Gap between filled and empty levels, outward shift of the neighbours and maximum shift of a host atom across a set of point defects in crystals that contain aluminium

For 13 point defects in crystals that contain aluminium, the table gives the gap between filled and empty levels, outward shift of the neighbours and maximum shift of a host atom obtained from PBE+D3(BJ) calculations in VASP.

```
crystal      crystal structure                                                                               defect  gap between filled and empty levels (eV)  mean outward shift of neighbours (Å)  max. shift of a host atom (Å)
AlAs               zinc blende                                                  As-on-Al antisite, cell of 32 atoms                                      0.43                                  0.14                            0.1
MgAl2SiO6                P-3m1                                                  Mg-on-Al antisite, cell of 40 atoms                                      0.00                                  0.10                            0.1
Al2SeS                     R3m                                     Se-on-S antisite (site 2 of 2), cell of 32 atoms                                      1.19                                  0.05                            0.0
AlBPN                    P-6m2                                                          N vacancy, cell of 35 atoms                                      0.00                                  0.03                            0.2
AlGaSbAs                   R3m                                                  Al-on-Ga antisite, cell of 28 atoms                                      0.00                                 -0.01                            0.0
AlCl3                     C2/m  Cl vacancy (site 1 of 2), −1.5% biaxial strain in the (001) plane, cell of 31 atoms                                      1.15                                 -0.04                            0.3
Al3SbAs2                  P3m1                                          Al vacancy (next to 4 As), cell of 23 atoms                                      0.00                                 -0.21                            0.2
Al4SeS3                   P3m1                                            S vacancy (site 2 of 3), cell of 31 atoms                                      0.87                                 -0.21                            0.2
Al4TeSe2S                 P3m1                                           Se vacancy (site 1 of 2), cell of 31 atoms                                      0.14                                 -0.23                            0.2
Al4TeSeS2                 P3m1                                           Al vacancy (site 4 of 4), cell of 31 atoms                                      0.00                                 -0.25                            1.7
AlPSe2S2                   P-4                                                          P vacancy, cell of 23 atoms                                      0.00                                 -0.37                            0.8
Al3Ga5Se6S2               P3m1                                           Se vacancy (site 6 of 6), cell of 47 atoms                                      0.59                                 -0.38                            0.4
Al4Te2SeS                 P3m1                                           Al vacancy (site 1 of 4), cell of 31 atoms                                      0.00                                 -0.56                            1.0
```

Taken over the whole table, a smaller maximum shift of a host atom is mostly found together with a larger outward shift of the neighbours. With an outward shift of the neighbours of -0.04 Å, the Cl vacancy in AlCl3 exceeds the Se vacancy in Al4TeSe2S (-0.23 Å) in this respect, yet the maximum shift of a host atom of the Cl vacancy in AlCl3, 0.3 Å, is larger than that of the Se vacancy in Al4TeSe2S, 0.2 Å.